### A table of formation energy and minimum direct gap for crystals of three elements

We calculated the formation energy and minimum direct gap for 12 crystals of three elements and collected the results in the table below. The method was HSE06, and the program was VASP 6.6.1. The mean atomic mass in the table was not a result of the calculations. It followed directly from the chemical formula.

```
crystal,formation energy (eV/atom),mean atomic mass (u),minimum direct gap (eV)
GaHO2 (Pnma),-1.660,26,5.492
AlSiP3 (Pnma),-0.381,30,1.921
Ca2SnO4 (Pbam),-2.568,38,4.612
Li6I3N (P-3m1),-0.954,44,3.146
SrW2O6 (C2/m),-2.394,61,2.649
SrHfO3 (I4/mcm),-3.549,63,5.704
Ba2Cu2O3 (C2/m),-1.786,64,3.745
Ag2SiSe3 (Cmc2_1),-0.368,80,1.837
AgSbS (Pnma),-0.149,87,0.946
Ag2SiTe3 (Cmc2_1),-0.167,104,1.374
ZrIrSb (half-Heusler),-1.239,135,2.600
Ba2AuAs (Heusler),-1.046,137,1.256
```

Of all the crystals, SrHfO3 had the largest minimum direct gap (5.704 eV), while AgSbS had the smallest (0.946 eV). As a rule, a larger minimum direct gap went along with a lower formation energy in this table. The rule was a tendency, and it had exceptions.

Not all crystals followed this. Compared with SrW2O6, GaHO2 had a larger minimum direct gap, 5.492 eV against 2.649 eV, and still a higher formation energy, -1.660 eV/atom against -2.394 eV/atom. Among the crystals, 5 contain oxygen. Their mean minimum direct gap was 4.440 eV, while the others had a mean minimum direct gap of 1.869 eV.